Calculations with PBEsol in the unnamed code gave the density of states near the Fermi level, substitution energy and change in volume per atom listed here for 9 point defects in crystals that contain titanium.

```
crystal    crystal structure                      defect  DOS within 0.4 eV of the Fermi level (states/eV per atom)  substitution energy (eV)  change in volume (%)
Ti4O5                   I4/m  Ag-doped, cell of 36 atoms                                                      0.381                      4.96                   2.3
TiVC2                 P4/mmm  Mn-doped, cell of 32 atoms                                                      0.427                      2.41                  −1.1
Ti2N                I4_1/amd   C-doped, cell of 30 atoms                                                      0.474                      2.27                   0.6
ThTiB4                  Cmmm  La-doped, cell of 24 atoms                                                      0.379                      0.97                   0.4
TiS                  WC type   P-doped, cell of 54 atoms                                                      0.390                      0.97                   0.2
TiFe2BiO6                 R3  Co-doped, cell of 40 atoms                                                      0.514                      0.56                  −0.3
Ti2PdPt9              P4/mmm  Cu-doped, cell of 24 atoms                                                      0.708                      0.48                  −0.8
Ti                    P6/mmm  Zr-doped, cell of 36 atoms                                                      1.166                      0.26                   1.1
Ti8C5                   R-3m   O-doped, cell of 52 atoms                                                      0.475                     −4.16                  −0.3
```

No clear relation between density of states near the Fermi level and change in volume per atom showed up in this table. Although Ag-doped Ti4O5 and La-doped ThTiB4 were nearly equal in density of states near the Fermi level (0.381 states/eV per atom, 0.379 states/eV per atom), the change in volume per atom was 2.3 % for Ag-doped Ti4O5 and 0.4 % for La-doped ThTiB4. The smallest change in volume per atom in the table belonged to Mn-doped TiVC2 (−1.1 %), the largest to Ag-doped Ti4O5 (2.3 %). We considered neutral defects only, and their energies refer to the pure elements as the source and sink of atoms.